**Record of density of states near the Fermi level and work function for films with (111) faces**

Runs in VASP 6.6.1 with optB88-vdW gave the density of states near the Fermi level and work function of the 6 films with (111) faces listed in the table. Geometry: relaxed with PBEsol prior to the calculations recorded here.

```
crystal	crystal structure	film	DOS within 0.2 eV of the Fermi level (states/eV per atom)	work function (eV)
Nb(111)	bcc	9.4 Å	1.38	4.058
NiSi2(111)	fluorite	18.7 Å	0.31	4.740
CoSi2(111)	fluorite	12.3 Å	0.52	5.209
NiW3(111)	Cu3Au type	11.2 Å	0.95	5.261
Ru(111)	fcc	6.5 Å	0.96	5.345
Fe2Ni3Pt3(111)	–	8 Å, Pt at the surface	0.86	5.631
```

Across these crystals, the work function showed no clear dependence on the density of states near the Fermi level. The density of states near the Fermi level was highest for Nb(111) (1.38 states/eV per atom) and lowest for NiSi2(111) (0.31 states/eV per atom).